### How crystals of space group R-3m differ in Fermi velocity and formation energy

None of the values below were measured. The Fermi velocity and formation energy of these 21 crystals of space group R-3m were calculated with r2SCAN in VASP 6.6.1.

| crystal | mean Fermi velocity (×10⁵ m/s) | formation energy (eV/atom) |
|---|---|---|
| CuW | 6.0 | 0.47 |
| TaWSi2 | 4.9 | 0.31 |
| AlW2C | 3.8 | 0.05 |
| AuPt | 7.0 | 0.03 |
| CuPt | 8.0 | -0.19 |
| LiIn | 9.7 | -0.23 |
| VMoC2 | 5.3 | -0.26 |
| GaInTe2 | 8.7 | -0.30 |
| Zn2AsBr | 7.0 | -0.36 |
| HfNbSi2 | 4.2 | -0.42 |
| AlNi | 6.6 | -0.42 |
| Nb2AlC | 4.2 | -0.52 |
| NbVC2 | 4.9 | -0.60 |
| MgPt | 8.6 | -0.61 |
| TiPt | 3.3 | -0.61 |
| LaNi2Si | 4.6 | -0.67 |
| ZnPdO2 | 3.8 | -0.91 |
| NaHgBr2 | 1.8 | -0.99 |
| Zr2CN | 8.5 | -1.59 |
| NaMoO2 | 6.4 | -1.86 |
| YZrN2 | 8.4 | -2.04 |

LiIn tops the list for Fermi velocity with 9.7 ×10⁵ m/s, while NaHgBr2 comes last with 1.8 ×10⁵ m/s. Whatever connection there may be between Fermi velocity and formation energy, it does not show up in these numbers.